I computed the mean nearest-neighbour distance and density for 14 crystals that contain tin with PBE, using VASP, and collect the results in the following table. I obtained the mean atomic mass from the formula of each crystal, not from the calculations.

| crystal | structure | mean nearest-neighbour distance (Å) | density (g/cm³) | mean atomic mass (u) |
|---|---|---|---|---|
| SnPb | zinc blende | 2.97 | 6.7 | 162.95 |
| InAuPd3Sn | P3m1 | 2.75 | 11.8 | 124.96 |
| Hf3Ge4Sn | P3m1 | 2.65 | 7.3 | 118.09 |
| InCuAg5Sn | Pm | 2.91 | 9.4 | 104.55 |
| SiSn2 | Imm2 | 2.66 | 4.8 | 88.50 |
| AlInSn4P2 | P-6m2 | 2.85 | 5.7 | 84.82 |
| Si2GeSn3 | P3m1 | 2.57 | 4.7 | 80.82 |
| HfSnC2 | P3m1 | 2.19 | 8.2 | 80.31 |
| Sn2SeS3 | R-3m | 2.63 | 4.5 | 68.76 |
| Si4Ge3Sn3 | Imm2 | 2.51 | 4.4 | 68.64 |
| BaSnN3 | cubic perovskite | 2.32 | 6.2 | 59.61 |
| ZnSnN2 | P-6m2 | 2.12 | 6.6 | 53.03 |
| Ca2SnPbO6 | P4/mmm | 2.22 | 5.8 | 50.21 |
| Si5SnC2 | Amm2 | 2.07 | 3.7 | 35.39 |

In most cases, the crystal with the higher mean atomic mass also has the larger mean nearest-neighbour distance. One counterexample is Hf3Ge4Sn compared with AlInSn4P2. Its mean atomic mass is higher (118.09 u versus 84.82 u), while its mean nearest-neighbour distance is smaller (2.65 Å versus 2.85 Å). The mean nearest-neighbour distance is largest for SnPb, with 2.97 Å, and smallest for Si5SnC2, with 2.07 Å.